The table holds calculated band gap and ionisation energy for 11 films that contain selenium. The method was PBE, and the program was Quantum ESPRESSO.

| crystal | crystal structure | film | band gap (eV) | ionisation energy (eV) |
|---|---|---|---|---|
| Zn5Se3S2(100) | I-4m2 | 8.0 Å | 2.0 | 5.8 |
| Zn3Se2S(10-10) | P6_3mc | 6.9 Å | 1.9 | 5.7 |
| ZnCdTeSe(11-20) | R3m | 4.4 Å | 2.1 | 5.6 |
| Cd5TeSe4(100) | I-4m2 | 8.9 Å | 1.2 | 5.5 |
| Cd2TeSe(11-20) | P3m1 | 11.3 Å | 1.2 | 5.4 |
| ZnHg4Se5(11-20) | R3m | 6.5 Å | 0.8 | 5.4 |
| Bi2SeO2(101) | I4/mmm | 3.7 Å | 1.7 | 5.1 |
| PtSnSe(001) | P2_13 | 12.7 Å | 0.4 | 5.1 |
| HfSiSe(100) | P4/nmm | 7.1 Å | 0.2 | 4.9 |
| MnCdSe2(11-20) | R3m | 6.4 Å | 0.3 | 4.8 |
| CsRbAu2Se2(010) | Amm2 | 10.8 Å | 1.5 | 4.0 |

- Of all the crystals, Zn5Se3S2(100) has the highest ionisation energy. It is 5.8 eV. At the other end stands CsRbAu2Se2(010), with 4.0 eV.
- There is a trend. A larger band gap tends to go with a higher ionisation energy.
- The trend fails for CsRbAu2Se2(010) and PtSnSe(001). Their band gap values are 1.5 eV and 0.4 eV. Their ionisation energy values are 4.0 eV and 5.1 eV. The ionisation energy of CsRbAu2Se2(010) is lower, although its band gap is larger.
- 4 crystals in the table contain zinc. Their mean ionisation energy is 5.6 eV. The other crystals have a mean ionisation energy of 5.0 eV.